**Calculated band gaps of crystals that contain zirconium**

Using GPAW with LDA, we calculated the band gaps of 10 crystals that contain zirconium. Here are the numbers. For the structures, we relied on a prior relaxation with r2SCAN. The mean atomic mass column is derived from the formula alone and is not part of the computed results.

| crystal | structure | mean atomic mass (u) | band gap (eV) |
|---|---|---|---|
| Zr6FeTe2 | P-62m | 95 | 0.00 |
| Ba2ZrHfO6 | Fm-3m | 64 | 3.23 |
| KLaZr2O6 | P4/mmm | 46 | 2.97 |
| Zr4GeAs7 | Pm | 80 | 0.00 |
| ZrHfO4 | I4_1/a | 56 | 4.17 |
| Zr2SiSnO8 | I-4m2 | 38 | 3.47 |
| ZrHfSnSe6 | P3m1 | 96 | 0.00 |
| BaZrO3 | I4/mcm | 55 | 3.08 |
| BaSrZr2O6 | Imm2 | 50 | 3.40 |
| Zr3Ru2MoSi3 | Amm2 | 73 | 0.00 |

As a rule of thumb for this table, the higher the mean atomic mass, the smaller the band gap, although the trend is not strict. For ZrHfO4 against KLaZr2O6 it works the other way: the higher mean atomic mass belongs to ZrHfO4 (56 u against 46 u), but the band gap of ZrHfO4 is larger (4.17 eV against 2.97 eV). If we take only the 6 crystals that contain oxygen, the mean band gap is 3.39 eV. For the rest it is 0.00 eV. Keep in mind that LDA usually gives band gaps smaller than those measured.